Calculated densities for crystals that contain boron

This page collects the densities of 14 crystals that contain boron, as calculated with PBE in VASP. The column for mean atomic mass is derived from the formula alone and is not a calculated result.

```
crystal,structure,density (g/cm³),mean atomic mass (u)
BBi,wurtzite,8.7,110
TlB,wurtzite,8.8,108
Pd4B,Pmm2,9.9,87
HfSi2B2,P6/mmm,4.2,51
BAs,wurtzite,5.1,43
Nb3B5,P-62m,6.8,42
B3I,Cu3Au type,4.9,40
TiB,zinc blende,3.2,29
Zn3BH4,P-43m,3.7,26
FeB2,P6/mmm,5.9,26
Si3B4,P-6,2.2,18
NaB2,cubic Laves,2.7,15
SiB6,P4mm,2.5,13
NaB4,P6/mmm,1.4,13
```

A higher density tends to go with a higher mean atomic mass, although not in every case. Comparing FeB2 and HfSi2B2 shows an exception. The density is higher for FeB2 (5.9 g/cm³) than for HfSi2B2 (4.2 g/cm³). The mean atomic mass, however, is lower for FeB2 (26 u) than for HfSi2B2 (51 u). Although the atoms of HfSi2B2 are heavier, it is the less dense of the two because they take up more room (20.38 Å³ per atom against 7.24 Å³ for FeB2). Another counter-example: although Pd4B has a higher density than BBi (9.9 g/cm³ and 8.7 g/cm³ respectively), its mean atomic mass is lower, at 87 u compared with 110 u. Why is BBi less dense than Pd4B when its atoms are heavier? Its volume per atom is 20.96 Å³, against 14.67 Å³ for Pd4B, and that is what decides it. The density ranges from 1.4 g/cm³ for NaB4 up to 9.9 g/cm³ for Pd4B.